**Crystals of three elements: volume per atom and formation energy**

This memo covers 8 crystals of three elements. For each, volume per atom and formation energy were calculated with PBE, using VASP.

```
crystal            volume per atom (Å³)  formation energy (eV/atom)
ZrHf5N6 (P-3m1)                    11.7                       −1.76
In9Co2Ni11 (C2/m)                  14.9                       −0.06
Hf3Nb5C8 (Amm2)                    11.7                       −0.77
PrAl4Co (Pmma)                     17.9                       −0.51
AlSbO4 (P3_121)                    16.4                       −1.90
ScTaPb4 (F222)                     25.1                        0.20
ScNbS3 (R-3)                       19.9                       −1.42
La2SO2 (P-3m1)                     19.9                       −3.19
```

In this table the formation energy and the volume per atom show no clear relation. As a rule, PBE slightly overestimates volumes, so it slightly underestimates densities.